**Mean nearest-neighbour distance, density and band gap of crystals of space group I-4m2**

Listed below are 8 crystals of space group I-4m2 together with their mean nearest-neighbour distance, density and band gap. All values were obtained from PBEsol+D3(BJ) calculations performed in SIESTA.

| crystal | mean nearest-neighbour distance (Å) | density (g/cm³) | band gap (eV) |
|---|---|---|---|
| In3Sb2As | 2.728 | 5.8 | 0.000 |
| In5As2P3 | 2.567 | 5.2 | 0.345 |
| Al2InN3 | 1.941 | 4.9 | 1.926 |
| Al3Ga2Sb5 | 2.645 | 4.8 | 0.760 |
| Ga5As2P3 | 2.381 | 4.7 | 1.295 |
| Al3Ga2As5 | 2.450 | 4.4 | 1.264 |
| Al2GaN3 | 1.897 | 4.3 | 3.143 |
| Al2BAs3 | 2.294 | 4.1 | 0.807 |

Of the crystals listed, Al2GaN3 has the largest band gap (3.143 eV) and In3Sb2As the smallest (0.000 eV). The mean nearest-neighbour distance and the band gap broadly move in opposite directions: where the mean nearest-neighbour distance is larger, the band gap is usually smaller. Al3Ga2Sb5 and In5As2P3 run against the tendency: with a mean nearest-neighbour distance of 2.645 Å against 2.567 Å, Al3Ga2Sb5 has the larger mean nearest-neighbour distance, whereas its band gap, 0.760 eV against 0.345 eV, is larger. Averaged over the 5 crystals that contain arsenic, the band gap is 0.742 eV, while the remaining crystals average 1.943 eV. It should be kept in mind that PBEsol+D3(BJ) generally gives band gaps below the measured ones.